### The band gaps of crystals of space group R-3, as calculated

The following table holds calculated values of the band gaps for 10 crystals of space group R-3. The calculations were done with optB88-vdW in SIESTA 5.4.2. The calculations were done on structures that had previously been relaxed with PBEsol. No calculation was needed for the mean atomic mass, since it follows from the formula.

\begin{tabular}{lrr}
\hline
crystal & mean atomic mass (u) & band gap (eV) \\
\hline
TaW6N7 & 98.7 & 0.00 \\
MgSiO3 & 20.1 & 6.18 \\
TaNb6N7 & 59.7 & 0.00 \\
Li2TaNbO6 & 38.4 & 2.80 \\
TaRu6N7 & 63.2 & 0.00 \\
TaV6N7 & 41.8 & 0.00 \\
MgTiO3 & 24.0 & 3.64 \\
LiNbO3 & 29.6 & 3.91 \\
AlGaO3 & 28.9 & 4.10 \\
MgSnO3 & 38.2 & 2.73 \\
\hline
\end{tabular}

A tendency can be seen for the band gap to be smaller where the mean atomic mass is higher. An exception is seen with Li2TaNbO6 and MgSnO3: Li2TaNbO6 has the higher mean atomic mass (38.4 u against 38.2 u), yet its band gap (2.80 eV) is larger than that of MgSnO3 (2.73 eV). A mean band gap of 3.89 eV is found for the 6 crystals that contain oxygen, compared with 0.00 eV for the rest.